The table below lists the maximum zone-centre phonon frequency without LO shift and formation energy I have calculated so far for 20 crystals that contain lead, using MACE-MPA-0 in MACE.

| crystal | structure | max. phonon at Γ, no LO shift (cm⁻¹) | formation energy (eV/atom) |
|---|---|---|---|
| ZrPbBi2O6 | R32 | 634.3 | −1.6957 |
| ZrSn2Pb3O9 | Cmm2 | 697.0 | −1.8805 |
| Ca2SnPbO6 | Pmm2 | 635.9 | −2.0130 |
| Hg5PbSe6 | P3m1 | 151.8 | −0.2378 |
| TiTaPb2O6 | I4/m | 636.7 | −2.3549 |
| Mn2AlGaPb2 | P4mm | 239.6 | 0.0998 |
| ZnCdGePbO6 | R3 | 566.5 | −1.3603 |
| Li2SiPb | P6_3/mmc | 331.1 | 0.1355 |
| TiPbSe3 | Amm2 | 235.8 | −0.7085 |
| GeSn2Pb2 | R3m | 167.5 | 0.1681 |
| CaZrSnPbO6 | F-43m | 791.4 | −2.3988 |
| MgAl4PbO8 | F-43m | 781.0 | −2.6619 |
| ZrHf2Pb3O9 | Cmm2 | 718.3 | −2.6780 |
| Sr2PbO3 | Immm | 501.5 | −2.0892 |
| Sn2Pb3SeS4 | Cm | 238.2 | −0.4898 |
| BaSn2PbO6 | I-42m | 650.0 | −1.9363 |
| Cd2Pb2SeS3 | P3m1 | 272.3 | −0.4983 |
| Pb2SeS | P-4m2 | 194.8 | −0.3869 |
| LuNbPb2O6 | Fm-3m | 809.6 | −2.3972 |
| Mg2SiPb | P6_3/mmc | 223.5 | 0.3693 |

Among these results, Hg5PbSe6 has the lowest maximum zone-centre phonon frequency without LO shift (151.8 cm⁻¹) and LuNbPb2O6 the highest maximum zone-centre phonon frequency without LO shift (809.6 cm⁻¹). Broadly, a crystal with a higher maximum zone-centre phonon frequency without LO shift has a lower formation energy in these results. The trend does not hold for Li2SiPb and TiPbSe3. Although the maximum zone-centre phonon frequency without LO shift of Li2SiPb is higher (331.1 cm⁻¹ compared with 235.8 cm⁻¹), its formation energy of 0.1355 eV/atom is higher than the −0.7085 eV/atom of TiPbSe3. The mean maximum zone-centre phonon frequency without LO shift differs between the two groups, at 674.7 cm⁻¹ for the 11 crystals that contain oxygen and 228.3 cm⁻¹ for all others.